### Calculated density of states near the Fermi level and net spin moment per atom for crystals of two elements

The table lists the density of states near the Fermi level and net spin moment per atom of 13 crystals of two elements, calculated with WC in Quantum ESPRESSO. The crystal structures had been relaxed with PBEsol before these calculations. Mean atomic masses are taken from the formulas, not from the calculations.

```
crystal   structure  mean atomic mass (u)  DOS within 0.2 eV of the Fermi level (states/eV per atom)  net moment per atom (μB)
CoRh2      fluorite                  88.3                                                       1.79                       0.0
TiN         WC type                  30.9                                                       0.69                       0.2
FeSn2        I4/mcm                  97.8                                                       0.53                       0.5
Ni3Pt          Cmmm                  92.8                                                       1.62                       0.5
Ni3Pd          Cmmm                  70.6                                                       1.64                       0.6
CoCu2      fluorite                  62.0                                                       1.78                       0.6
MnN        wurtzite                  34.5                                                       0.79                       0.6
MnP            Pnma                  43.0                                                       0.59                       0.6
CoNi3    Cu3Au type                  58.8                                                       1.49                       0.9
MnNi3    Cu3Au type                  57.8                                                       1.05                       1.2
FeNi3    Cu3Au type                  58.0                                                       0.70                       1.2
FePt         P4/mmm                 125.5                                                       0.63                       1.6
FeCo           R-3m                  57.4                                                       1.10                       2.0
```

CoRh2 and FeSn2 mark the two ends of the range in density of states near the Fermi level, with 1.79 states/eV per atom and 0.53 states/eV per atom. No consistent trend connects the densities of states near the Fermi level to the mean atomic masses in this set. The mean density of states near the Fermi level is 1.54 states/eV per atom among the 4 crystals that contain cobalt and 0.92 states/eV per atom among the others.